# Crystals of space group P6_3mc: volume per atom and minimum optical phonon frequency

For 6 crystals of space group P6_3mc we calculated the volume per atom and minimum optical phonon frequency with PET-OMAD-S in UPET 0.3.1. The values are set out in the following table.

| crystal | volume per atom (Å³) | min. optical phonon at Γ (cm⁻¹) |
|---|---|---|
| GeC | 11.890 | 115 |
| SiGe | 21.258 | 50 |
| NaSnP | 24.997 | 35 |
| NaSnAs | 26.836 | 32 |
| NaHgP | 25.110 | 23 |
| NaSnN | 17.356 | 44 |

Broadly, volume per atom and minimum optical phonon frequency move in opposite directions: where the volume per atom is larger, the minimum optical phonon frequency is usually lower. This does not hold for every pair. SiGe has the larger volume per atom (21.258 Å³ against 17.356 Å³ for NaSnN), yet its minimum optical phonon frequency is higher: 50 cm⁻¹ against 44 cm⁻¹. The largest volume per atom belongs to NaSnAs (26.836 Å³) and the smallest to GeC (11.890 Å³).